## Elastic constant C12, elastic constant C44, maximum zone-centre phonon frequency without LO shift and Poisson's ratio of crystals of three elements

The table below lists the elastic constant C12, elastic constant C44, maximum zone-centre phonon frequency without LO shift and Poisson's ratio of 14 crystals of three elements, all calculated with PET-OMAD-S in UPET 0.3.1.

```json
[
  {"crystal": "VRuSi", "structure": "half-Heusler", "C12 (GPa)": 181.3, "C44 (GPa)": 46.26, "max. phonon at Γ, no LO shift (cm⁻¹)": 307.3, "Poisson's ratio": 0.409},
  {"crystal": "Hf3Sn3N8", "structure": "R-3m", "C12 (GPa)": 134.4, "C44 (GPa)": 62.32, "max. phonon at Γ, no LO shift (cm⁻¹)": 731.4, "Poisson's ratio": 0.307},
  {"crystal": "Ti3MoN4", "structure": "P-6m2", "C12 (GPa)": 121.6, "C44 (GPa)": 169.74, "max. phonon at Γ, no LO shift (cm⁻¹)": 613.3, "Poisson's ratio": 0.209},
  {"crystal": "TiAlCu", "structure": "P3m1", "C12 (GPa)": 82.4, "C44 (GPa)": 35.81, "max. phonon at Γ, no LO shift (cm⁻¹)": 290.7, "Poisson's ratio": 0.366},
  {"crystal": "NbGeO4", "structure": "I-4m2", "C12 (GPa)": 75.5, "C44 (GPa)": 34.26, "max. phonon at Γ, no LO shift (cm⁻¹)": 651.5, "Poisson's ratio": 0.346},
  {"crystal": "Zr5Al2C3", "structure": "R-3m", "C12 (GPa)": 74.9, "C44 (GPa)": 84.16, "max. phonon at Γ, no LO shift (cm⁻¹)": 576.6, "Poisson's ratio": 0.225},
  {"crystal": "Li2InPt", "structure": "F-43m", "C12 (GPa)": 73.5, "C44 (GPa)": 42.55, "max. phonon at Γ, no LO shift (cm⁻¹)": 378.7, "Poisson's ratio": 0.377},
  {"crystal": "HfTiB2", "structure": "R-3m", "C12 (GPa)": 69.8, "C44 (GPa)": 128.03, "max. phonon at Γ, no LO shift (cm⁻¹)": 525.3, "Poisson's ratio": 0.280},
  {"crystal": "Zn4CdS5", "structure": "I-4m2", "C12 (GPa)": 35.8, "C44 (GPa)": 39.93, "max. phonon at Γ, no LO shift (cm⁻¹)": 328.5, "Poisson's ratio": 0.322},
  {"crystal": "AlIn2P3", "structure": "I-4m2", "C12 (GPa)": 33.4, "C44 (GPa)": 44.28, "max. phonon at Γ, no LO shift (cm⁻¹)": 403.5, "Poisson's ratio": 0.295},
  {"crystal": "Li6GaCu", "structure": "P-6m2", "C12 (GPa)": 24.5, "C44 (GPa)": 9.30, "max. phonon at Γ, no LO shift (cm⁻¹)": 428.1, "Poisson's ratio": 0.330},
  {"crystal": "RbKH2", "structure": "R-3m", "C12 (GPa)": 5.1, "C44 (GPa)": 8.85, "max. phonon at Γ, no LO shift (cm⁻¹)": 655.6, "Poisson's ratio": 0.204},
  {"crystal": "Sc3GaSi", "structure": "Pm-3m", "C12 (GPa)": 2.5, "C44 (GPa)": 21.65, "max. phonon at Γ, no LO shift (cm⁻¹)": 486.7, "Poisson's ratio": 0.232},
  {"crystal": "LiPF6", "structure": "R-3", "C12 (GPa)": -1.0, "C44 (GPa)": 18.83, "max. phonon at Γ, no LO shift (cm⁻¹)": 802.9, "Poisson's ratio": 0.140}
]
```

Now compare maximum zone-centre phonon frequency without LO shift with Poisson's ratio. On the whole, the crystals with a higher maximum zone-centre phonon frequency without LO shift are the ones whose Poisson's ratio is lower. A departure from this is found for Hf3Sn3N8 and Zr5Al2C3. Although the maximum zone-centre phonon frequency without LO shift of Hf3Sn3N8 is higher (731.4 cm⁻¹ versus 576.6 cm⁻¹), its Poisson's ratio is higher (0.307 versus 0.225).

Here is one more exception to the tendency. Compare NbGeO4 (maximum zone-centre phonon frequency without LO shift: 651.5 cm⁻¹, Poisson's ratio: 0.346) with AlIn2P3 (maximum zone-centre phonon frequency without LO shift: 403.5 cm⁻¹, Poisson's ratio: 0.295). Of the two, NbGeO4 has the higher maximum zone-centre phonon frequency without LO shift, but its Poisson's ratio is higher. The maximum zone-centre phonon frequency without LO shift alone does not settle the Poisson's ratio. For NbGeO4 and RbKH2, the maximum zone-centre phonon frequency without LO shift is 651.5 cm⁻¹ and 655.6 cm⁻¹, nearly equal, but the Poisson's ratio is 0.346 and 0.204.